I calculated the density of states near the Fermi level, distance to the site's neighbours and substitution energy for 20 cadmium-doped crystals with HSE06, using the unnamed code, and put the results in the table below.

```
crystal   crystal structure                      defect  DOS within 0.4 eV of the Fermi level (states/eV per atom)  mean distance to neighbours (Å)  substitution energy (eV)
NbN                 WC type  Cd-doped, cell of 36 atoms                                                      0.138                            2.365                     6.020
Ti2O3                  R-3c  Cd-doped, cell of 40 atoms                                                      0.019                            2.258                     4.322
NbAlRu2             Heusler  Cd-doped, cell of 32 atoms                                                      0.167                            2.726                     3.126
TiSi                   Pnma  Cd-doped, cell of 32 atoms                                                      0.336                            2.683                     2.950
AlCo2Si2              P-3m1  Cd-doped, cell of 45 atoms                                                      0.251                            2.459                     2.873
AlCo              CsCl type  Cd-doped, cell of 32 atoms                                                      0.161                            2.528                     2.800
AlPt2                  Pnma  Cd-doped, cell of 24 atoms                                                      0.285                            2.768                     2.469
AlPd                  P2_13  Cd-doped, cell of 32 atoms                                                      0.262                            2.723                     1.690
Nb2GaC             P6_3/mmc  Cd-doped, cell of 32 atoms                                                      0.322                            3.018                     1.133
InPd3                I4/mmm  Cd-doped, cell of 32 atoms                                                      0.303                            2.843                     0.917
Pd5GeSn              P4/mmm  Cd-doped, cell of 28 atoms                                                      0.176                            2.858                     0.805
TiAu                 P4/nmm  Cd-doped, cell of 32 atoms                                                      0.365                            3.000                     0.693
Sc6In2O               Fm-3m  Cd-doped, cell of 36 atoms                                                      0.822                            3.178                     0.560
AlCu                   C2/m  Cd-doped, cell of 30 atoms                                                      0.164                            2.814                     0.511
In2Pt          antifluorite  Cd-doped, cell of 24 atoms                                                      0.356                            2.812                     0.358
In2Ag                I4/mcm  Cd-doped, cell of 24 atoms                                                      0.346                            3.015                     0.279
In3Pd2                P-3m1  Cd-doped, cell of 30 atoms                                                      0.241                            2.796                     0.254
CuAu                 P4/mmm  Cd-doped, cell of 32 atoms                                                      0.240                            2.791                     0.083
TiAg                 P4/nmm  Cd-doped, cell of 32 atoms                                                      0.342                            2.956                    -0.084
ZrAg5                P4/mmm  Cd-doped, cell of 24 atoms                                                      0.450                            3.007                    -0.243
```

There is a general tendency for the substitution energy to be lower where the distance to the site's neighbours is larger, with some exceptions. A case that breaks the pattern is Cd-doped Nb2GaC. Its distance to the site's neighbours is larger than that of Cd-doped CuAu (3.018 Å vs. 2.791 Å), and still its substitution energy is higher, 1.133 eV against 0.083 eV for Cd-doped CuAu. Cd-doped NbN has the highest substitution energy in the table (6.020 eV), and Cd-doped ZrAg5 has the lowest substitution energy (-0.243 eV).

The defects are neutral, and their energies refer to atoms exchanged with the pure elements.